Listed below are 11 crystals that contain germanium with their longitudinal speed of sound, Young's modulus, mean nearest-neighbour distance and minimum optical phonon frequency. The values were calculated in MACE at the MACE-MPA-0 level.

```
crystal,longitudinal speed of sound (km/s),Young's modulus (GPa),mean nearest-neighbour distance (Å),min. optical phonon at Γ (cm⁻¹)
Cu2GeSe3 (Cm),3.702,44.2,2.394,43.2
Ta4GeSnC4 (P3m1),3.956,69.4,2.138,36.0
Ni3RuSi2Ge2 (Pm),5.746,179.8,2.357,110.4
Ni7PtSi6Ge2 (Pm),5.803,179.2,2.317,73.1
PdPt3SiGe (Pmma),3.803,56.6,2.519,-99.5
Zr3CoPd2Ge3 (Amm2),5.447,190.3,2.587,88.8
MgZnGeO4 (I2_12_12_1),6.024,100.2,1.841,85.5
CaHfRu4Ge4 (C2/m),4.512,105.6,2.546,-36.4
CdGeH2O4 (Pm),5.757,142.7,1.415,106.4
Ti2Pt2SiGe (Pmn2_1),5.338,212.4,2.516,72.0
Ni4Si3Ge (Pm),6.199,183.5,2.298,132.0
```

The minimum optical phonon frequency tended to follow the longitudinal speed of sound. Crystals whose longitudinal speed of sound was higher generally showed a higher minimum optical phonon frequency. MgZnGeO4 and Ni3RuSi2Ge2 went against this. With a longitudinal speed of sound of 6.024 km/s, MgZnGeO4 exceeded Ni3RuSi2Ge2, at 5.746 km/s, yet the minimum optical phonon frequency of MgZnGeO4 was 85.5 cm⁻¹ and thus lower than the 110.4 cm⁻¹ of Ni3RuSi2Ge2. In the table of phonon frequencies, a negative value was used to record an imaginary frequency, which showed that the structure in this form was not stable.